Densities of states near the Fermi level across a set of crystals that contain phosphorus

In the following table, 12 crystals that contain phosphorus are compared by their densities of states near the Fermi level. These values come from calculations with PBE in FLEUR MaX-R8.1. The column with the mean atomic mass follows from the formula alone and is not a calculated result.

| crystal | structure | mean atomic mass (u) | DOS within 0.2 eV of the Fermi level (states/eV per atom) |
|---|---|---|---|
| TiVP2 | Imm2 | 40.2 | 0.96 |
| Bi4P | I4/mmm | 173.4 | 0.59 |
| ZrZnP | P-62m | 62.5 | 0.58 |
| P2Te | P6_3/mmc | 63.2 | 0.55 |
| AlIn2P3 | P-3m1 | 58.3 | 0.48 |
| ReWP4 | Cm | 82.3 | 0.34 |
| BaRu2P2 | I4/mmm | 80.3 | 0.34 |
| CaMgTi2P4 | P4/mmm | 35.5 | 0.33 |
| LiLaPbP2 | Pmmm | 83.0 | 0.30 |
| Au2P | cubic Laves | 141.6 | 0.28 |
| GaSb2AsP2 | P3m1 | 75.0 | 0.20 |
| ScAl2P3 | P-6m2 | 32.0 | 0.18 |

The highest density of states near the Fermi level is found for TiVP2 and the lowest for ScAl2P3, with values of 0.96 states/eV per atom and 0.18 states/eV per atom. No clear tendency links the density of states near the Fermi level to the mean atomic mass in these results. With 0.59 states/eV per atom and 0.58 states/eV per atom, Bi4P and ZrZnP are very close in density of states near the Fermi level. Their mean atomic mass, however, is 173.4 u for Bi4P and 62.5 u for ZrZnP.